Crystals that contain iron: density of states near the Fermi level and net spin moment per atom

The table lists the density of states near the Fermi level and net spin moment per atom of 14 crystals that contain iron, calculated with TPSS in VASP 6.6.1. A relaxation with PBEsol provides the crystal structures used here.

```
crystal                    DOS within 0.2 eV of the Fermi level (states/eV per atom)  net moment per atom (μB)
Fe6NiPt (P4/mmm)                                                               0.903                       2.1
Fe2CoNi (P4/mmm)                                                               1.135                       2.0
Fe2CoPd (Cmmm)                                                                 0.816                       1.9
Fe2CoPt (Cmmm)                                                                 0.886                       1.8
Fe2CoNi (Cmmm)                                                                 0.857                       1.8
FeCo3 (Pmm2)                                                                   1.051                       1.8
Fe2CoCu (Cmmm)                                                                 0.742                       1.6
FePt3 (Cmmm)                                                                   0.939                       1.0
BiFeO3 (R3c)                                                                   0.555                       0.6
BiFeO3 (cubic perovskite)                                                      0.536                       0.5
LaFeO3 (cubic perovskite)                                                      0.502                       0.5
SrZrFe2O6 (P4/mmm)                                                             0.531                       0.3
VFeO4 (Cmmm)                                                                   0.522                       0.2
Lu2AlFeO6 (I4/m)                                                               0.412                       0.1
```

The density of states near the Fermi level ranges from 0.412 states/eV per atom for Lu2AlFeO6 to 1.135 states/eV per atom for Fe2CoNi (P4/mmm). In most pairs of crystals, the one with the higher density of states near the Fermi level also has the larger net spin moment per atom. Compare FePt3 with Fe2CoPd: FePt3 has the higher density of states near the Fermi level (0.939 states/eV per atom versus 0.816 states/eV per atom) but the smaller net spin moment per atom (1.0 μB versus 1.9 μB). Crystals that contain oxygen (6 of them) reach a mean density of states near the Fermi level of 0.510 states/eV per atom, against 0.916 states/eV per atom for the rest.